### Calculated net spin moments per atom of crystals of three elements

This table holds calculated values for 11 crystals of three elements. It gives their net spin moments per atom. PW91 in FLEUR was used. Before these calculations, the structures were relaxed with PBE. The calculations do not give the mean atomic mass. The formula does.

| crystal | structure | mean atomic mass (u) | net moment per atom (μB) |
|---|---|---|---|
| TiInO3 | R3c | 42.1 | 0.133 |
| Zr3VN4 | Pm-3m | 47.6 | 0.000 |
| VWO4 | Cmmm | 49.8 | 0.358 |
| AlFeCo2 | P4/mmm | 50.2 | 1.215 |
| AlFe3Co4 | Im-3m | 53.8 | 1.760 |
| Fe2Co7Ni | P3m1 | 58.3 | 1.672 |
| TiNb3Co4 | P4/mmm | 70.3 | 0.767 |
| ZrNbMn | Imma | 79.7 | 0.000 |
| EuCo2As2 | I4/mmm | 83.9 | 1.673 |
| MnFePd6 | P4/mmm | 93.7 | 1.098 |
| MnPbSe2 | I4_1/amd | 105.0 | 0.000 |

For Fe2Co7Ni, the net spin moment per atom is 1.672 μB and the mean atomic mass is 58.3 u. For EuCo2As2, they are 1.673 μB and 83.9 u. So the net spin moment per atom matches closely, but the mean atomic mass clearly differs. No clear tendency connects the net spin moment per atom with the mean atomic mass in these crystals. Mean net spin moment per atom of the 5 crystals that contain cobalt: 1.417 μB. Mean net spin moment per atom of the others: 0.265 μB.